Listed here are 16 crystals of four elements with their transverse speed of sound, Young's modulus, maximum zone-centre phonon frequency without LO shift and formation energy, as calculated with PET-OMat-S in UPET 0.3.1.

| crystal | structure | transverse speed of sound (km/s) | Young's modulus (GPa) | max. phonon at Γ, no LO shift (cm⁻¹) | formation energy (eV/atom) |
|---|---|---|---|---|---|
| ZnCdHgSe3 | P3m1 | 1.7 | 47 | 202.79 | -0.484 |
| Ga2In2SbAs3 | Pm | 2.3 | 70 | 236.97 | -0.220 |
| AlRhRuW | P4mm | 3.2 | 309 | 330.95 | -0.476 |
| Al3Ni3CuPt | P4mm | 2.6 | 158 | 343.58 | -0.577 |
| MnAlSbS | R3m | 2.3 | 54 | 373.80 | -0.308 |
| ScTaRu2Si2 | Pmn2_1 | 3.1 | 219 | 407.46 | -0.759 |
| SrLiGaP2 | I-4m2 | 2.6 | 68 | 435.25 | -0.782 |
| Al2Ga6AsP7 | P3m1 | 3.5 | 116 | 440.57 | -0.446 |
| HfV2WSi4 | Pm | 3.3 | 235 | 450.05 | -0.371 |
| TiCo6Si3Ge3 | P-6m2 | 4.0 | 284 | 464.40 | -0.450 |
| ZrHfTi2N2 | Cmmm | 3.4 | 227 | 564.59 | -1.317 |
| NbW2CN2 | P-6m2 | 4.1 | 550 | 640.88 | -0.586 |
| Hf2NbVN4 | Cm | 3.5 | 325 | 646.21 | -1.431 |
| Zr2NbWC4 | C2/m | 4.4 | 428 | 660.37 | -0.611 |
| Zn2GeSnN4 | Pc | 3.5 | 195 | 682.76 | -0.113 |
| BaScSiH | P-6m2 | 2.6 | 65 | 745.66 | -0.440 |

A higher Young's modulus mostly goes with a higher transverse speed of sound in this table. The tendency does not hold for AlRhRuW and Al2Ga6AsP7: with 309 GPa the Young's modulus of AlRhRuW is higher than the 116 GPa of Al2Ga6AsP7, while the transverse speed of sound of AlRhRuW, 3.2 km/s, is lower than that of Al2Ga6AsP7, 3.5 km/s.